# Calculated band gap and volume per atom for crystals of space group I-4 that contain antimony

Below are band gap and volume per atom of 8 crystals of space group I-4 that contain antimony. All values were calculated with PBEsol using VASP 6.6.1.

\begin{tabular}{lrr}
\hline
crystal & band gap (eV) & volume per atom (Å³) \\
\hline
MgZnSn2Sb4 & 0.000 & 32.7 \\
TlGe2SbN4 & 0.000 & 14.5 \\
MgCdPb2Sb4 & 0.000 & 35.9 \\
MgZnGe2Sb4 & 0.000 & 29.7 \\
MgZnPb2Sb4 & 0.000 & 34.1 \\
MgZnSi2Sb4 & 0.461 & 28.6 \\
Al4SbAs2P & 0.964 & 23.7 \\
SrCaGaSbO6 & 1.905 & 11.9 \\
\hline
\end{tabular}

The band gap and the volume per atom tend to move in opposite directions across the table. The trend breaks for MgZnSi2Sb4 and TlGe2SbN4. Although the band gap of MgZnSi2Sb4 is larger, at 0.461 eV against 0.000 eV, its volume per atom of 28.6 Å³ is larger than the 14.5 Å³ of TlGe2SbN4. Replacing one element by its heavier group neighbours raises the volume per atom each time: MgZnSi2Sb4 28.6 Å³, MgZnGe2Sb4 29.7 Å³, MgZnSn2Sb4 32.7 Å³, MgZnPb2Sb4 34.1 Å³. 5 entries contain magnesium. Their volume per atom averages 32.2 Å³, compared with 16.7 Å³ for the others.

The band gaps here come from PBEsol, which usually gives values smaller than those measured.